The table lists the mean nearest-neighbour distance, Young's modulus, formation energy and maximum zone-centre phonon frequency without LO shift of 17 crystals that contain nitrogen. All values were calculated with PET-OMAD-S in UPET.

\begin{tabular}{lrrrr}
\hline
crystal & mean nearest-neighbour distance (Å) & Young's modulus (GPa) & formation energy (eV/atom) & max. phonon at Γ, no LO shift (cm⁻¹) \\
\hline
AlIn2Sb2N (I-4m2) & 2.4438 & 62 & 0.138 & 377.55 \\
AlGa3Sb2N2 (Pmm2) & 2.1480 & 71 & -0.064 & 698.30 \\
AlGa2As2N (I-4m2) & 2.2451 & 108 & -0.207 & 452.05 \\
Y2AlGa3N6 (Cm) & 1.9741 & 157 & -0.990 & 707.45 \\
InAlN2 (R3m) & 1.9535 & 188 & -0.641 & 711.58 \\
Sc5AlN6 (P-6m2) & 2.0995 & 202 & -1.815 & 757.58 \\
GaN (P4\_2/mnm) & 1.9173 & 215 & -0.553 & 715.60 \\
HfIn3N4 (Pm-3m) & 2.3203 & 240 & -0.276 & 476.37 \\
ZrTaV2N4 (R-3m) & 2.1155 & 280 & -1.315 & 587.69 \\
TiMoN2 (R-3m) & 2.1033 & 312 & -1.132 & 585.14 \\
YScN2 (I4\_1/amd) & 2.2693 & 314 & -1.928 & 490.86 \\
Hf2NbMoN4 (P-6m2) & 2.1930 & 340 & -1.346 & 618.23 \\
Zr3Hf2N5 (R-3m) & 2.2464 & 359 & -1.969 & 553.17 \\
Hf2TiNbN4 (R3m) & 2.1830 & 363 & -1.742 & 568.50 \\
Hf4TiN5 (C2/m) & 2.1959 & 379 & -1.930 & 582.18 \\
TaNb4N5 (R-3m) & 2.1782 & 400 & -1.170 & 606.04 \\
Zr2WMoN4 (Cm) & 2.1894 & 411 & -1.037 & 571.81 \\
\hline
\end{tabular}

The table shows a tendency. The Young's modulus mostly falls as the formation energy grows. Zr2WMoN4 and Sc5AlN6 go against this tendency. The formation energy of Zr2WMoN4 is higher, at -1.037 eV/atom against -1.815 eV/atom. Yet its Young's modulus is higher, at 411 GPa against 202 GPa. The highest Young's modulus belongs to Zr2WMoN4. The lowest Young's modulus belongs to AlIn2Sb2N. Consider the 6 crystals that contain aluminium. Their Young's modulus has a mean of 131 GPa. The other crystals have a mean Young's modulus of 328 GPa.